Calculated change in volume per atom, density of states near the Fermi level and distance to the site's neighbours for silver-doped crystals

Here are 10 silver-doped crystals with their change in volume per atom, density of states near the Fermi level and distance to the site's neighbours. The values were calculated with PBEsol, using the unnamed plane-wave code.

```
crystal     crystal structure                                                                defect  change in volume (%)  DOS within 0.4 eV of the Fermi level (states/eV per atom)  mean distance to neighbours (Å)
Cd2SnSeS2                I4mm                                            Ag-doped, cell of 30 atoms                 −2.44                                                       0.18                            2.752
LiHg3                P6_3/mmc  Ag-doped, +1.2% biaxial strain in the (0001) plane, cell of 24 atoms                  0.12                                                       0.28                            3.071
LaGa3Cu                  I4mm                                            Ag-doped, cell of 25 atoms                  1.68                                                       0.32                            2.544
CuAu5Sn6                 C2/m                                            Ag-doped, cell of 36 atoms                  0.01                                                       0.40                            2.820
Ti2NiPtSi2             Pmn2_1                                            Ag-doped, cell of 24 atoms                  0.66                                                       0.53                            2.716
PaIr3                  P4/mmm   Ag-doped, +2.4% biaxial strain in the (001) plane, cell of 32 atoms                 −0.01                                                       0.56                            2.905
TiAu                   P4/nmm                                            Ag-doped, cell of 32 atoms                 −0.03                                                       0.59                            2.964
SrNi2Ge              P6_3/mmc                                            Ag-doped, cell of 32 atoms                  1.45                                                       0.60                            2.589
Mo                        bcc                                            Ag-doped, cell of 32 atoms                  0.24                                                       0.67                            2.777
Pt3Ru2                   R-3m                                            Ag-doped, cell of 35 atoms                  0.21                                                       1.03                            2.782
```

As a rough guide, the crystals whose distance to the site's neighbours is larger are mostly the ones whose change in volume per atom is smaller. The tendency does not hold for Ag-doped LiHg3 and Ag-doped Cd2SnSeS2. Although Ag-doped LiHg3 has a larger distance to the site's neighbours (3.071 Å against 2.752 Å), its change in volume per atom (0.12 %) is larger than that of Ag-doped Cd2SnSeS2 (−2.44 %). Of the crystals in the table, Ag-doped LaGa3Cu has the largest change in volume per atom (1.68 %) and Ag-doped Cd2SnSeS2 the smallest change in volume per atom (−2.44 %).